We calculated the effective electron masses of 8 crystals that contain bismuth with PBE, using FLEUR MaX-R8.1. The values are collected below. Structure relaxation was done earlier, with PBE+D3(BJ). Mean atomic masses come directly from the formulas, not from the calculations.

\begin{tabular}{lrr}
\hline
crystal & mean atomic mass (u) & electron mass (mₑ) \\
\hline
BiIO (P4/nmm) & 117 & 0.27 \\
LiBiBr4 (C2/m) & 89 & 0.56 \\
BiAsTeSe2 (R3m) & 114 & 0.12 \\
CuBiCl4 (C2/m) & 69 & 0.70 \\
LiBiI4 (C2/m) & 121 & 0.41 \\
BiSbTeSe2 (R3m) & 123 & 0.12 \\
LiBiCl4 (C2/m) & 60 & 0.76 \\
ScBiTeSe2 (R3m) & 108 & 1.07 \\
\hline
\end{tabular}

The effective electron mass and the mean atomic mass tend to move in opposite directions: where the effective electron mass is larger, the mean atomic mass is usually lower. Compare LiBiI4 and BiAsTeSe2: the effective electron mass of LiBiI4 is larger (0.41 mₑ against 0.12 mₑ), while its mean atomic mass of 121 u is higher than the 114 u of BiAsTeSe2. In the series LiBiCl4 0.76 mₑ, LiBiBr4 0.56 mₑ, LiBiI4 0.41 mₑ, each step down the group gives a lower effective electron mass.